**Crystals of space group P2_1/m, calculated volume per atom and formation energy**

Calculations with PBE+D3(BJ) in VASP 6.6.1 gave the volume per atom and formation energy of 11 crystals of space group P2_1/m, which are listed here. No calculation is involved in the mean atomic mass, which is determined by the formula.

```
crystal    volume per atom (Å³)  formation energy (eV/atom)  mean atomic mass (u)
Ga4O3                      13.3                      −1.102                 46.70
SbAsO4                     14.9                      −1.295                 43.45
NaHS                       16.2                      −0.782                 18.69
ReMoSe2S2                  18.3                      −0.558                 84.04
CdPbO2                     19.0                      −0.943                 87.90
Mo2TeS3                    19.2                      −0.797                 69.28
TiSeS                      19.4                      −1.266                 52.97
ReMoSe4                    20.0                      −0.418                 99.67
MoSe2                      20.1                      −0.559                 84.63
ReWSe4                     20.2                      −0.362                114.32
SnP2                       21.2                       0.051                 60.22
```

In most cases, a higher formation energy goes with a larger volume per atom. NaHS and TiSeS run against this tendency: NaHS has the higher formation energy (−0.782 eV/atom against −1.266 eV/atom), yet its volume per atom is smaller (16.2 Å³ against 19.4 Å³). ReMoSe2S2 and Mo2TeS3 form a further exception: ReMoSe2S2 has the higher formation energy (−0.558 eV/atom against −0.797 eV/atom), yet its volume per atom is smaller than that of Mo2TeS3 (18.3 Å³ against 19.2 Å³). Crystals that contain oxygen, 3 in number, average a volume per atom of 15.7 Å³. The rest average 19.3 Å³. Of the crystals listed, SnP2 has the largest volume per atom (21.2 Å³) and Ga4O3 the smallest volume per atom (13.3 Å³).